A computational survey of formation energies in crystals of space group Imm2

The following table summarizes calculated formation energies for 13 crystals of space group Imm2. The calculations employed PBEsol as implemented in GPAW. The mean atomic mass is not a computed quantity but follows directly from the chemical formula.

```
crystal,mean atomic mass (u),formation energy (eV/atom)
TiMoSi2,50.00,-0.466
Mg2Sn3SeS4,61.20,-0.790
Sc2Sb2Te4SeS,95.49,-0.465
Ta5MoC3N3,89.90,-0.737
Al4BAs5,49.33,-0.255
Ge2SnTeS2,75.95,-0.241
Ta2Sn2Pb4O13,77.91,-1.965
SiGe7Sn2,77.39,0.043
SrCaBi,112.23,-0.786
In4Cu4Se7S,81.15,-0.421
Sn2Pb4Sb2O13,72.27,-1.512
Hf2TiTaNbC5,73.88,-0.864
SrCuPbO3,67.73,-1.491
```

Of all entries, SiGe7Sn2 shows the highest formation energy, 0.043 eV/atom, whereas the formation energy of Ta2Sn2Pb4O13, -1.965 eV/atom, is the lowest. A comparison of the formation energy with the mean atomic mass yields no discernible pattern across this set. With formation energy values of -0.790 eV/atom and -0.786 eV/atom, Mg2Sn3SeS4 and SrCaBi are nearly matched, yet their mean atomic mass is 61.20 u and 112.23 u, respectively.